### Computed outward shift of the neighbours and maximum shift of a host atom of point defects in crystals that contain barium

Gathered in the table are 10 point defects in crystals that contain barium, together with their outward shift of the neighbours and maximum shift of a host atom as calculated with the unnamed plane-wave code using PBEsol.

\begin{tabular}{lrrrr}
\hline
crystal & crystal structure & defect & mean outward shift of neighbours (Å) & max. shift of a host atom (Å) \\
\hline
BaZnAsF & P4/nmm & As vacancy, cell of 31 atoms & -0.152 & 0.152 \\
BaCuN & C2/c & N vacancy (site 2 of 2), cell of 35 atoms & -0.055 & 0.115 \\
BaCuAs & P6\_3/mmc & Ba vacancy, cell of 23 atoms & -0.021 & 0.055 \\
Ba2TiSnO6 & Amm2 & Ti-on-Ba antisite, cell of 30 atoms & -0.018 & 0.473 \\
Ba3Sr2Ta2Nb2O15 & P3m1 & O vacancy (site 2 of 5), cell of 23 atoms & 0.046 & 0.168 \\
Ba3SrMo4O16 & P1 & O vacancy (site 2 of 16), cell of 23 atoms & 0.057 & 0.253 \\
BaSrCd4P4 & C2/m & Cd vacancy (site 1 of 2), cell of 29 atoms & 0.060 & 0.234 \\
BaAlGeF & P4/nmm & F vacancy, cell of 31 atoms & 0.171 & 0.189 \\
Ba2CuHgS4 & P4/mmm & Hg vacancy, cell of 31 atoms & 0.205 & 0.648 \\
Ba2LaTaO6 & R-3 & Ba vacancy, cell of 39 atoms & 0.373 & 0.375 \\
\hline
\end{tabular}

In most of these crystals a larger outward shift of the neighbours is matched by a larger maximum shift of a host atom, although this holds as a tendency rather than a rule. One pair that goes against it is the F vacancy in BaAlGeF and the Ti-on-Ba antisite in Ba2TiSnO6. Although the F vacancy in BaAlGeF has the larger outward shift of the neighbours, 0.171 Å compared with -0.018 Å, its maximum shift of a host atom of 0.189 Å is smaller than the 0.473 Å of the Ti-on-Ba antisite in Ba2TiSnO6. At one end of the range of outward shifts of the neighbours stands the Ba vacancy in Ba2LaTaO6 with 0.373 Å, at the other the As vacancy in BaZnAsF with -0.152 Å.